# Distance to the site's neighbours and change in volume per atom computed for point defects in crystals that contain phosphorus

Listed below are the distance to the site's neighbours and change in volume per atom of 11 point defects in crystals that contain phosphorus, as calculated using r2SCAN and the unnamed code.

| crystal | crystal structure | defect | mean distance to neighbours (Å) | change in volume (%) |
|---|---|---|---|---|
| Ba2MgP2 | Ibam | O-doped, cell of 30 atoms | 2.03 | -2.623 |
| AlGa3PN3 | Cm | 16.7% Zn | 2.12 | -1.567 |
| GaInAsP | C222 | Ge-doped, −2.4% biaxial strain in the (110) plane, cell of 32 atoms | 2.46 | 0.661 |
| ThNi2P2 | P4/nmm | 12.5% Ba | 3.17 | 1.206 |
| Ga2InP3 | I-4m2 | Pb-doped, cell of 30 atoms | 2.68 | 1.520 |
| Mg4P2Se | P4/mmm | Te-doped, cell of 28 atoms | 2.78 | 2.412 |
| Al2GaAs2P | Cm | 25% Te | 2.70 | 3.039 |
| Ga3InP4 | Amm2 | Te-doped, cell of 32 atoms | 2.72 | 3.140 |
| GaP | zinc blende | 12.5% Se | 2.55 | 3.255 |
| AlP | wurtzite | 12.5% Te | 2.69 | 4.357 |
| CuPN2 | I-42d | 25% Mo | 1.94 | 6.695 |

In the present data, the distance to the site's neighbours gives no reliable indication of the change in volume per atom. Among the crystals considered, CuPN2 with 25% Mo has the largest change in volume per atom (6.695 %) and O-doped Ba2MgP2 the smallest (-2.623 %).